Here are 10 crystals of space group Pmm2 with their minimum direct gaps. The values were calculated with HSE06, using VASP 6.6.1. The structures were not relaxed with the same method. That step had been done with PBE beforehand. The mean atomic mass is fixed by the formula, so it is not something the calculations produced.

```
crystal	mean atomic mass (u)	minimum direct gap (eV)
Ga4As3P	66.83	1.364
TiSnPb2O6	67.70	3.095
HfSnPb2O6	80.76	3.517
HfTiPb2O6	73.68	3.691
Ta2O5	63.13	3.982
Ba2HfTiO6	59.70	4.215
SrZrTiPbO6	52.99	4.305
KZr2BiO6	52.65	4.622
Ca2ZrTiO6	31.52	4.884
ZrHf3O8	62.89	6.098
```

The minimum direct gap ranges from 1.364 eV for Ga4As3P up to 6.098 eV for ZrHf3O8. As a rough guide, the crystals whose minimum direct gap is larger are mostly the ones whose mean atomic mass is lower.

Compare HfSnPb2O6 with Ga4As3P: the minimum direct gap is 3.517 eV for HfSnPb2O6 and 1.364 eV for Ga4As3P, so HfSnPb2O6 has the larger minimum direct gap. Even so, its mean atomic mass of 80.76 u is higher than the 66.83 u of Ga4As3P. The same kind of exception shows up for ZrHf3O8 and SrZrTiPbO6. Going by minimum direct gap, ZrHf3O8 is ahead with 6.098 eV to 4.305 eV, and still its mean atomic mass of 62.89 u is higher than the 52.99 u we get for SrZrTiPbO6. Averaged over the 4 crystals that contain zirconium, the minimum direct gap is 4.977 eV. For the remaining crystals the mean is 3.311 eV.